Density of states near the Fermi level and work function of films with (0001) faces

This exercise uses 18 films with (0001) faces. Their density of states near the Fermi level and work function come from calculations with LDA in VASP.

| crystal | crystal structure | film | DOS within 0.2 eV of the Fermi level (states/eV per atom) | work function (eV) |
|---|---|---|---|---|
| La3Sc(0001) | – | 8 Å, La at the surface | 2.06 | 3.4 |
| Ti(0001) | hcp | 6.9 Å | 1.97 | 4.7 |
| Ti3Sn(0001) | P6_3/mmc | 9.4 Å | 1.47 | 4.6 |
| Mn3Ga(0001) | P6_3/mmc | 4.0 Å | 1.23 | 5.2 |
| NiCu(0001) | – | 8 Å, Cu at the surface | 1.21 | 5.3 |
| Fe3Ge(0001) | P6_3/mmc | 4.0 Å | 1.12 | 5.1 |
| Ti3AgS3(0001) | P6_3/mmc | 4.5 Å | 0.88 | 4.2 |
| Mo2P2O(0001) | R-3m | 12.4 Å | 0.78 | 5.0 |
| Hf(0001) | P6/mmm | 16.2 Å | 0.77 | 3.5 |
| TaSi2(0001) | P6_222 | 10.9 Å | 0.69 | 4.4 |
| AlCoW(0001) | P3_112 | 6.4 Å | 0.61 | 4.8 |
| Mg3Sn(0001) | P6_3/mmc | 7.7 Å | 0.59 | 3.8 |
| GaIn2Ni2(0001) | – | 10 Å, Ga at the surface | 0.43 | 4.9 |
| In2Ni2Ge(0001) | – | 10 Å, Ge at the surface | 0.43 | 4.9 |
| LiHg3(0001) | P6_3/mmc | 4.7 Å | 0.42 | 4.2 |
| Al3Ni2(0001) | P-3m1 | 4.9 Å | 0.30 | 4.4 |
| Ge(0001) | hcp | 5.0 Å | 0.28 | 4.3 |
| Ge2Sn2H(0001) | – | 14 Å, H-capped, H at the surface | 0.02 | 4.4 |

Compare the work function with the density of states near the Fermi level. No clear pattern appears.